# Crystals that contain strontium, calculated density, maximum zone-centre phonon frequency without LO shift and formation energy

SevenNet calculations with SevenNet-0 provided the density, maximum zone-centre phonon frequency without LO shift and formation energy of the 10 crystals that contain strontium in the table.

```
crystal,structure,density (g/cm³),"max. phonon at Γ, no LO shift (cm⁻¹)",formation energy (eV/atom)
Sr2SnPbO6,Pmm2,6.62,662.15,-1.93
SrCaTa2O6,Amm2,7.70,448.04,-2.77
SrCd2P2,P-3m1,5.08,240.72,-0.61
SrHf2PbO6,P4mm,8.64,747.53,-2.99
SrLiLaSn3O9,P3m1,5.91,803.22,-2.10
SrCaRuSnO6,P4mm,5.51,684.67,-1.94
SrCaPd4As4,C2/m,7.08,184.56,-0.77
Sr2ZrHfO6,I4/m,6.35,785.44,-3.35
Sr2SnPbO6,P4/mmm,6.69,684.20,-1.92
SrPt6B2,P6/mmm,13.66,541.25,-0.51
```

In general, the formation energy is lower where the maximum zone-centre phonon frequency without LO shift is higher. Contrary to this tendency, the formation energy of Sr2SnPbO6 (P4/mmm) (-1.92 eV/atom) is higher than that of SrCaTa2O6 (-2.77 eV/atom), even though the maximum zone-centre phonon frequency without LO shift of Sr2SnPbO6 (P4/mmm) (684.20 cm⁻¹) is higher than that of SrCaTa2O6 (448.04 cm⁻¹). SrLiLaSn3O9 and SrHf2PbO6 also run counter to the tendency. Although SrLiLaSn3O9 has the higher maximum zone-centre phonon frequency without LO shift, at 803.22 cm⁻¹ compared with 747.53 cm⁻¹, its formation energy of -2.10 eV/atom is higher than the -2.99 eV/atom of SrHf2PbO6. For the 7 crystals that contain oxygen, the formation energy averages -2.43 eV/atom. The remaining crystals average -0.63 eV/atom.